For 8 point defects in crystals that contain iridium, the table gives the outward shift of the neighbours and defect formation energy obtained from PET-MAD-S 1.6 calculations in UPET.

```
crystal     crystal structure                        defect  mean outward shift of neighbours (Å)  defect formation energy (eV)
BaIr2P2                I4/mmm   P vacancy, cell of 24 atoms                                  0.02                          2.00
Zr2Ir                  I4/mcm  Zr vacancy, cell of 23 atoms                                 -0.02                          2.48
IrRu                   P4/mmm  Ir vacancy, cell of 31 atoms                                 -0.03                          2.50
Nb3Ir                   Pm-3n  Ir vacancy, cell of 31 atoms                                  0.00                          4.85
RhIr3                  I4/mmm  Rh vacancy, cell of 31 atoms                                 -0.02                          1.84
Ir                        fcc  Ir vacancy, cell of 35 atoms                                 -0.04                          1.64
Ti4NbIr2Re               R-3m  Re vacancy, cell of 31 atoms                                 -0.02                          1.66
Ta2NbIr               Heusler  Ir vacancy, cell of 31 atoms                                 -0.03                          4.65
```

No clear link between the outward shift of the neighbours and the defect formation energy appears among these crystals. Among these crystals, the P vacancy in BaIr2P2 has the largest outward shift of the neighbours, at 0.02 Å, while the Ir vacancy in Ir has the smallest, at -0.04 Å. Defect energies here refer to neutral defects, with atoms exchanged with the pure elements.